For 13 crystals of four elements, the net spin moment per atom and density of states near the Fermi level were calculated with LDA using FLEUR, and the results are gathered in the following table. Before these calculations were carried out, the crystal structures had been relaxed with a different method, PBEsol. Whereas the other quantities were calculated, the mean atomic mass is obtained directly from the formula of each crystal.

| crystal | structure | mean atomic mass (u) | net moment per atom (μB) | DOS within 0.2 eV of the Fermi level (states/eV per atom) |
|---|---|---|---|---|
| MnCoNi2B4 | Pm | 34 | 0.00 | 0.5 |
| ZrTiMo2N4 | P3m1 | 48 | 0.00 | 0.5 |
| ZrHfV2N4 | P4/mmm | 53 | 0.00 | 0.7 |
| TiTaN2O | Fmmm | 55 | 0.00 | 0.6 |
| MnCo3Si3Pb | R3 | 65 | 0.24 | 0.7 |
| Mn2CoRuGe2 | P-6m2 | 69 | 0.86 | 0.7 |
| LiLaVAs2 | Pmmm | 69 | 0.36 | 0.7 |
| MnFeNi3Pd3 | P2/m | 76 | 1.16 | 0.8 |
| HfRuPb2O6 | I4/m | 79 | 0.19 | 0.4 |
| HfFeCoNi | Pmm2 | 88 | 0.86 | 1.0 |
| AlFePtRh | Pmmm | 95 | 0.91 | 1.0 |
| Fe3NiPtIr | P4mm | 102 | 1.58 | 1.4 |
| MnAl2CoPt4 | R-3m | 119 | 0.70 | 1.0 |

The mean net spin moment per atom is 1.13 μB among the 4 crystals that contain iron and 0.26 μB among those that do not. Looking across the table, the density of states near the Fermi level is mostly higher where the net spin moment per atom is larger, even if this does not hold for every pair of crystals. HfRuPb2O6 runs against this tendency: its net spin moment per atom of 0.19 μB is larger than that of ZrHfV2N4 (0.00 μB), yet its density of states near the Fermi level, 0.4 states/eV per atom, is lower than the 0.7 states/eV per atom found for ZrHfV2N4.